# Computed minimum direct gap, ionisation energy and electron affinity of films that contain indium

The table lists the minimum direct gap, ionisation energy and electron affinity of 6 films that contain indium. I calculated all values with r2SCAN+SOC in the unnamed plane-wave code. The geometries come from a prior relaxation carried out with PBE.

| crystal | crystal structure | film | minimum direct gap (eV) | ionisation energy (eV) | electron affinity (eV) |
|---|---|---|---|---|---|
| AlInSbN(11-20) | P3m1 | 3.9 Å | 1.7 | 5.30 | 3.6 |
| ScInN2(110) | P4/mmm | 11.5 Å | 0.8 | 3.93 | 3.7 |
| In2Te2S(010) | Cm | 4.3 Å | 2.0 | 5.61 | 3.7 |
| AlInP2(11-20) | R3m | 12.1 Å | 2.0 | 5.68 | 4.1 |
| InAs(110) | zinc blende | 13.1 Å | 0.7 | 5.08 | 4.3 |
| GaInSbP(11-20) | R3m | 6.4 Å | 0.5 | 5.06 | 4.7 |

Crystals with a larger minimum direct gap mostly have a higher ionisation energy as well. Against this trend, ScInN2(110) has an ionisation energy of 3.93 eV, which is lower than the 5.08 eV of InAs(110), although its minimum direct gap of 0.8 eV is larger than the 0.7 eV of InAs(110).